The table lists the band gaps of 15 crystals that contain germanium, calculated with r2SCANh in VASP 6.6.1. Prior to these calculations, the structures were relaxed with PBEsol. The mean atomic mass was not calculated but followed directly from the formula of each crystal.

```
crystal                band gap (eV)  mean atomic mass (u)
Ca6GeSnO2 (Fm-3m)              0.543                  46.4
Si6GeSn5 (P31m)                0.865                  69.6
Si5Ge3 (P-43m)                 1.141                  44.8
Si5Ge (I-4m2)                  1.195                  35.5
Si2Ge (P3m1)                   1.221                  42.9
Mn2MoGeO7 (Cm)                 1.499                  35.5
TiPtGe (half-Heusler)          1.728                 105.2
HfGeO4 (P-4m2)                 2.393                  52.5
Mg4SiGeSn2N8 (P1)              3.354                  34.2
Zn2GeO4 (I-42d)                3.461                  38.2
Ge2SeSO6 (Pm)                  3.785                  35.2
GeO2 (Fd-3m)                   4.198                  34.9
Ge2N2O (Cmc2_1)                4.213                  37.9
GeO2 (P3_221)                  5.053                  34.9
Si2GeO6 (C222)                 6.232                  25.0
```

Of the crystals in the table, Si2GeO6 had the largest band gap (6.232 eV) and Ca6GeSnO2 the smallest band gap (0.543 eV). On the whole, the mean atomic mass and the band gap moved in opposite directions: crystals whose mean atomic mass was higher mostly had a smaller band gap. The trend was broken by TiPtGe and Si5Ge3: although the mean atomic mass was higher for TiPtGe (105.2 u) than for Si5Ge3 (44.8 u), the band gap of TiPtGe was larger, at 1.728 eV against 1.141 eV. Another exception concerned HfGeO4 and Si5Ge. The mean atomic mass of HfGeO4, 52.5 u, was higher than the 35.5 u of Si5Ge, whereas its band gap, 2.393 eV, was larger than the 1.195 eV found for Si5Ge. Grouping the crystals showed that the 9 that contain oxygen had an average band gap of 3.486 eV, while the remaining ones had an average of 1.584 eV.